## Volume per atom, density, band gap and formation energy of crystals of 5 elements

We calculate the volume per atom, density, band gap and formation energy of 10 crystals of 5 elements with PBEsol, running VASP, and collect the results in this table.

```json
[
  {"crystal": "Ti2TaPd3SiGe2", "structure": "Pm", "volume per atom (Å³)": 15.1, "density (g/cm³)": 9.392, "band gap (eV)": 0.000, "formation energy (eV/atom)": -0.70},
  {"crystal": "YScTa2Ga4As4", "structure": "C222", "volume per atom (Å³)": 17.2, "density (g/cm³)": 8.647, "band gap (eV)": 0.000, "formation energy (eV/atom)": -0.43},
  {"crystal": "MgCd2Cu2HgO6", "structure": "Cm", "volume per atom (Å³)": 13.7, "density (g/cm³)": 6.804, "band gap (eV)": 0.000, "formation energy (eV/atom)": -0.93},
  {"crystal": "ZnCoCu4Pb2Se8", "structure": "Amm2", "volume per atom (Å³)": 22.8, "density (g/cm³)": 6.478, "band gap (eV)": 0.000, "formation energy (eV/atom)": -0.23},
  {"crystal": "Sc2NbVAl4Sb4", "structure": "C222", "volume per atom (Å³)": 19.0, "density (g/cm³)": 6.047, "band gap (eV)": 0.000, "formation energy (eV/atom)": -0.27},
  {"crystal": "SrMgHfTiO6", "structure": "Pmmm", "volume per atom (Å³)": 12.4, "density (g/cm³)": 5.803, "band gap (eV)": 2.099, "formation energy (eV/atom)": -3.01},
  {"crystal": "Ba4Ge2Te3Se4S", "structure": "Pm", "volume per atom (Å³)": 31.8, "density (g/cm³)": 5.312, "band gap (eV)": 0.899, "formation energy (eV/atom)": -1.27},
  {"crystal": "Al3GaIn2Sb3As3", "structure": "Cm", "volume per atom (Å³)": 27.6, "density (g/cm³)": 4.870, "band gap (eV)": 0.000, "formation energy (eV/atom)": -0.16},
  {"crystal": "ScAlCuAgS4", "structure": "I-4", "volume per atom (Å³)": 20.4, "density (g/cm³)": 3.782, "band gap (eV)": 1.544, "formation energy (eV/atom)": -0.96},
  {"crystal": "NaCaSiHO4", "structure": "P2_1", "volume per atom (Å³)": 11.6, "density (g/cm³)": 2.800, "band gap (eV)": 4.561, "formation energy (eV/atom)": -2.53}
]
```

As a rule, though not without exceptions, the density is lower where the band gap is larger. SrMgHfTiO6 breaks the pattern relative to Al3GaIn2Sb3As3. Its band gap is larger (2.099 eV against 0.000 eV), while its density is higher (5.803 g/cm³ against 4.870 g/cm³). Ti2TaPd3SiGe2 has the highest density in the table, at 9.392 g/cm³, and NaCaSiHO4 has the lowest, at 2.800 g/cm³.